Computed values of band gap, ionisation energy and electron affinity for films that contain oxygen

For this report, the band gap, ionisation energy and electron affinity of 6 films that contain oxygen were calculated with PBE+D2 using Quantum ESPRESSO, and the results are collected in the following table. The geometries were not relaxed as part of these calculations, but had been relaxed beforehand with PBEsol.

| crystal | crystal structure | film | band gap (eV) | ionisation energy (eV) | electron affinity (eV) |
|---|---|---|---|---|---|
| Zr3Se2O4(100) | – | 8 Å, Se at the surface | 0.692 | 5.66 | 4.97 |
| NaNO2(100) | Imm2 | 5.3 Å | 2.264 | 5.25 | 2.98 |
| NaLiAl2O4(010) | C2/m | 7.1 Å | 3.122 | 5.25 | 2.13 |
| MgO(001) | rock salt | 6.3 Å | 3.515 | 5.23 | 1.72 |
| ZrO2(100) | – | 8 Å, O at the surface | 3.631 | 7.30 | 3.67 |
| LiNbO3(0001) | R-3 | 18.9 Å | 4.025 | 6.72 | 2.69 |

In most cases, the crystals with a higher ionisation energy are also the ones whose electron affinity is larger, so the two properties tend to rise together. ZrO2(100) does not follow this trend, however: its ionisation energy is higher than that of Zr3Se2O4(100) (7.30 eV against 5.66 eV), yet its electron affinity, 3.67 eV, is smaller than the 4.97 eV of Zr3Se2O4(100).